For 7 crystals of space group P6/mmm that contain phosphorus, the lattice parameter c, formation energy and volume per atom were calculated with MACE-MPA-0 using MACE, and the results are collected in the following table. Derived from the formula alone, the mean atomic mass is not a calculated result.

```
crystal  c (Å)  formation energy (eV/atom)  volume per atom (Å³)  mean atomic mass (u)
YP2       3.69                     −0.7240                  18.6                    50
ErP2      3.57                     −0.7137                  17.7                    76
Ag2P      2.76                      0.4139                  17.7                    82
ZrP2      3.33                     −0.3462                  16.7                    51
ScP2      3.51                     −0.5082                  16.7                    36
HfP2      3.30                     −0.2343                  16.7                    80
HfCo3P2   3.39                     −0.7377                  11.8                    70
```

- Of all the entries, YP2 reaches the largest lattice parameter c and Ag2P the smallest lattice parameter c, at 3.69 Å and 2.76 Å respectively.
- In most cases, a crystal with a larger lattice parameter c has a lower formation energy.
- Compared with HfCo3P2, ErP2 has the larger lattice parameter c (3.57 Å against 3.39 Å). Even so, its formation energy is higher: −0.7137 eV/atom against −0.7377 eV/atom.